Table of transverse speed of sound and volume per atom for crystals of space group Imm2

For 18 crystals of space group Imm2 the calculated transverse speed of sound and volume per atom are given below. The calculations used PBEsol and were run in the unnamed code.

```
crystal	transverse speed of sound (km/s)	volume per atom (Å³)
TaVN2	4.746	9.579
HfTaNbC3	4.307	11.341
TaNbN2	4.698	10.650
TiWO4	2.524	16.045
Cu2GeSe2S	2.316	20.062
In2AuSb3	0.974	32.483
ZrHf2CN2	3.998	11.838
In3AsP2	2.446	26.276
GaIn4Sb2P3	2.304	27.676
Ga5SbAs2P2	2.933	22.670
Na2LiLu3Rh3Sb3	2.280	18.048
Al5As2P3	3.837	21.372
HfTaVC3	4.252	10.676
HfTa2Nb2C5	4.376	11.197
Li3CoNi5Ge3	2.311	10.893
W4Si7Ge	4.351	13.553
NaLi2Lu3Rh3Sb3	2.360	17.541
SiGe	3.789	21.279
```

In most pairs of crystals, the one with the larger volume per atom has the lower transverse speed of sound. For Al5As2P3 and Li3CoNi5Ge3 the order is different: Al5As2P3 has the larger volume per atom (21.372 Å³ versus 10.893 Å³), while its transverse speed of sound (3.837 km/s) is higher than that of Li3CoNi5Ge3 (2.311 km/s). In3AsP2 likewise does not follow the pattern when set beside Na2LiLu3Rh3Sb3. With 26.276 Å³ against 18.048 Å³, its volume per atom is larger, while its transverse speed of sound is higher: 2.446 km/s for In3AsP2 and 2.280 km/s for Na2LiLu3Rh3Sb3.